For 12 aluminium vacancies in crystals that contain nitrogen, the table gives the maximum atomic spin moment and gap between filled and empty levels, as calculated with PBE in Quantum ESPRESSO 7.5.

| crystal | crystal structure | defect | max. spin moment of an atom (μB) | gap between filled and empty levels (eV) |
|---|---|---|---|---|
| Al5BN6 | R3 | Al vacancy (site 2 of 3), cell of 47 atoms | 0.4 | 0.61 |
| AlN | wurtzite | Al vacancy, cell of 35 atoms | 0.4 | 0.37 |
| Al5GaN6 | R3 | Al vacancy (site 1 of 3), cell of 47 atoms | 0.4 | 0.66 |
| ScAlGa2N4 | P-42m | Al vacancy, cell of 31 atoms | 0.5 | 0.39 |
| Al2InN3 | Cm | Al vacancy (site 2 of 4), cell of 35 atoms | 0.5 | 0.21 |
| Al3Ga2InN6 | Cm | Al vacancy (site 3 of 3), cell of 35 atoms | 0.5 | 0.04 |
| InAlN2 | P3m1 | Al vacancy, cell of 35 atoms | 0.5 | 0.00 |
| AlGa2N3 | P3m1 | Al vacancy (site 2 of 2), cell of 35 atoms | 0.5 | 0.00 |
| Al2GaInN4 | P222_1 | Al vacancy (site 2 of 2), cell of 31 atoms | 0.5 | 0.06 |
| Ga3AlN4 | Cm | Al vacancy (site 1 of 2), cell of 31 atoms | 0.5 | 0.00 |
| ScAl5N6 | R3 | Al vacancy (site 2 of 3), cell of 23 atoms | 0.5 | 0.00 |
| AlGaInN3 | Cm | Al vacancy (site 1 of 2), cell of 23 atoms | 0.6 | 0.00 |

The gap between filled and empty levels tends to be smaller where the maximum atomic spin moment is larger. This does not hold for the Al vacancy in ScAlGa2N4 and the Al vacancy in AlN. The maximum atomic spin moment of the Al vacancy in ScAlGa2N4, 0.5 μB, exceeds the 0.4 μB of the Al vacancy in AlN, but the gap between filled and empty levels of the Al vacancy in ScAlGa2N4 is larger: 0.39 eV against 0.37 eV.